For 17 crystals that contain oxygen, the effective hole mass and effective electron mass were computed with mBJ in VASP 6.6.1, and the results appear in the table. The calculations started from structures that had already been relaxed with PBEsol.

```
crystal      structure  hole mass (mₑ)  electron mass (mₑ)
AlInO3             R3c           3.106               0.365
NaCoO2            R-3m           4.029               1.780
ScAl2InO6           R3           2.946               0.520
Mg3ScGaO6          R3m           1.686               0.668
Ba2ZrSnO6       P4/mmm           1.797               0.343
SrLi2SiO4       P3_121           4.195               0.704
Cs2O              R-3m           2.857               0.517
YGaCu2O4         P-3m1           4.902               0.571
Si3GeAs4O2          P1           0.642               0.384
TiCdH2O4            Pm           1.348               2.977
Si3SnO8           Immm           1.605               0.404
LuScO3           P-3m1           1.270               1.329
Sr2NbBiO6         I4/m           0.444               0.668
Hf4Zn3SnO12       Im-3           4.445               1.095
HfSnPb2O6         I4mm           0.798               0.373
Zn2CdSnO4         Imm2           0.501               0.706
SiGeAs2O          P2_1           0.602               0.372
```

At one end of the range was TiCdH2O4, with an effective electron mass of 2.977 mₑ. At the other was Ba2ZrSnO6, with 0.343 mₑ. Across these crystals, the effective electron mass and the effective hole mass appeared to vary independently. Although the effective electron mass of SrLi2SiO4 (0.704 mₑ) was close to that of Zn2CdSnO4 (0.706 mₑ), their effective hole masses differed markedly, at 4.195 mₑ and 0.501 mₑ.